### Tabulated density and volume per atom of crystals that contain boron

Calculations with PBE in the unnamed code provided the density and volume per atom of 11 crystals that contain boron, which are listed in the table below. The column with the mean atomic mass is derived from the formula and not from any calculation.

```
crystal    structure  density (g/cm³)  mean atomic mass (u)  volume per atom (Å³)
Pd4B            Pmm2              9.9                 87.30                  14.7
AlBSb2         P-4m2              4.9                 70.33                  24.0
AlIn2B2As         Cm              4.9                 58.86                  19.8
SrScZn4B2       P4mm              4.8                 51.96                  18.0
InB3            R-3m              5.1                 36.81                  12.0
InB3             R-3              4.4                 36.81                  13.8
BP2           P4/mmm              3.1                 24.25                  13.1
Si2B2C         P-6m2              3.1                 17.96                   9.7
NaB        rock salt              1.4                 16.90                  19.4
SiB5           P-6m2              2.6                 13.69                   8.6
BC            I4_122              2.2                 11.41                   8.6
```

Crystals with a higher mean atomic mass tend to have a larger volume per atom as well. The comparison of InB3 (R-3m) with NaB departs from the trend: the mean atomic mass is 36.81 u for InB3 (R-3m) and 16.90 u for NaB, but the volume per atom is 12.0 Å³ and 19.4 Å³, so InB3 (R-3m) has the smaller value.